## Crystals of space group R3m: transverse speed of sound, formation energy and mean nearest-neighbour distance

The table lists the transverse speed of sound, formation energy and mean nearest-neighbour distance of 11 crystals of space group R3m, calculated with SevenNet-0 in SevenNet. The mean atomic mass is derived from the formula alone.

```
crystal	transverse speed of sound (km/s)	formation energy (eV/atom)	mean nearest-neighbour distance (Å)	mean atomic mass (u)
AlB4N5	7.348	-1.04	1.57	14.03
Al4InN5	4.574	-1.06	1.92	29.28
MgZn4O5	2.804	-1.70	2.00	36.58
AlInCdO4	2.426	-1.91	2.02	45.46
HfTaVC2	2.474	-0.62	2.16	86.88
YAgSO	1.768	-1.72	2.45	61.21
YAgSeO	1.750	-1.63	2.50	72.94
AlAuTeSe	1.252	-0.38	2.52	107.63
SrCaNF	2.603	-1.96	2.53	40.18
YAgTeO	1.024	-1.45	2.58	85.09
In7Cu4Sb	1.192	0.00	2.77	98.31
```

AlB4N5 has the highest transverse speed of sound in the table (7.348 km/s). The lowest belongs to YAgTeO (1.024 km/s). Crystals with a higher mean atomic mass tend to have a lower transverse speed of sound, though not in every case. HfTaVC2 runs against this: its mean atomic mass is higher than that of YAgSO (86.88 u against 61.21 u), yet its transverse speed of sound is higher (2.474 km/s against 1.768 km/s). A further exception: AlAuTeSe has a higher mean atomic mass than YAgTeO (107.63 u against 85.09 u), while the transverse speed of sound of AlAuTeSe (1.252 km/s) is higher than that of YAgTeO (1.024 km/s). The transverse speed of sound decreases steadily along YAgSO 1.768 km/s, YAgSeO 1.750 km/s, YAgTeO 1.024 km/s, where only one element changes down its group. Averaged over the 3 crystals that contain nitrogen, the transverse speed of sound is 4.842 km/s, against 1.836 km/s for the rest.